## A table of crystals of 5 elements and their mean nearest-neighbour distance, Young's modulus and bulk modulus

Here are 9 crystals of 5 elements with their mean nearest-neighbour distance, Young's modulus and bulk modulus. None of these numbers were measured. They come from PET-MAD-S 1.6 calculations run in UPET 0.3.1. No calculation went into the mean atomic mass. The formula determines it.

```
crystal              mean nearest-neighbour distance (Å)  mean atomic mass (u)  Young's modulus (GPa)  bulk modulus (GPa)
Na2HgSnTe2S2 (Fmm2)                                2.614                  85.6                     19                27.9
Cd6Hg2Te6SeS (R3m)                                 2.717                 122.0                     36                40.4
Mg4ZnCd3Se3S5 (Cm)                                 2.463                  56.1                     51                56.0
ZrZn2Cu4GeS8 (Amm2)                                2.296                  50.3                     67                77.7
Ga2In4Sb3As2P (C2)                                 2.552                  95.4                     69                51.5
AlIn3SbAsP2 (Ima2)                                 2.512                  78.8                     71                58.5
AlGaInBSb4 (Cm)                                    2.505                  88.7                     78                54.2
AlGaIn2B2As6 (Cm)                                  2.247                  66.5                    116                75.2
Al2Ga3InAs2N4 (P1)                                 2.041                  48.7                    181               131.3
```

Sort the crystals by bulk modulus, and the mean nearest-neighbour distance mostly falls as you go. The tendency does not hold for Cd6Hg2Te6SeS and Na2HgSnTe2S2. With 40.4 GPa against 27.9 GPa, Cd6Hg2Te6SeS has the higher bulk modulus, but with 2.717 Å against 2.614 Å, its mean nearest-neighbour distance is larger. Al2Ga3InAs2N4 has the highest bulk modulus in the table, at 131.3 GPa. Na2HgSnTe2S2 has the lowest, at 27.9 GPa. Group the crystals by whether they contain aluminium. The 4 that do have a mean bulk modulus of 79.8 GPa. The others have 50.7 GPa.